## Selected point defects in crystals that contain germanium: calculated gap between filled and empty levels and defect formation energy

Values of gap between filled and empty levels and defect formation energy are given for 9 point defects in crystals that contain germanium. They were obtained from r2SCAN calculations run in GPAW.

| crystal | crystal structure | defect | gap between filled and empty levels (eV) | defect formation energy (eV) |
|---|---|---|---|---|
| HfGeO4 | I4_1/a | O vacancy, cell of 23 atoms | 3.293 | 4.4 |
| GeS | – | Ge-on-S antisite, sheet, cell of 32 atoms | 0.941 | 3.0 |
| Si4Ge3Sn | Pmm2 | Ge-on-Sn antisite, cell of 32 atoms | 0.679 | −0.4 |
| Si5Ge7Sn2 | Imm2 | Ge-on-Sn antisite, cell of 28 atoms | 0.381 | −0.2 |
| Si4Ge5Sn2C | Cm | Sn interstitial, cell of 25 atoms | 0.163 | 2.9 |
| SiGe3 | C2/m | Ge vacancy (next to 2 Ge and 2 Si), cell of 31 atoms | 0.000 | 3.5 |
| SiGe | I-4m2 | Ge vacancy (next to 4 Ge), cell of 29 atoms | 0.000 | 3.1 |
| Si3Ge4Sn | P-43m | Sn vacancy, cell of 31 atoms | 0.000 | 3.0 |
| GeSiC2 | P-4m2 | C vacancy (next to 4 Ge), cell of 31 atoms | 0.000 | 2.8 |

The defect formation energy does not follow the gap between filled and empty levels in any consistent way here.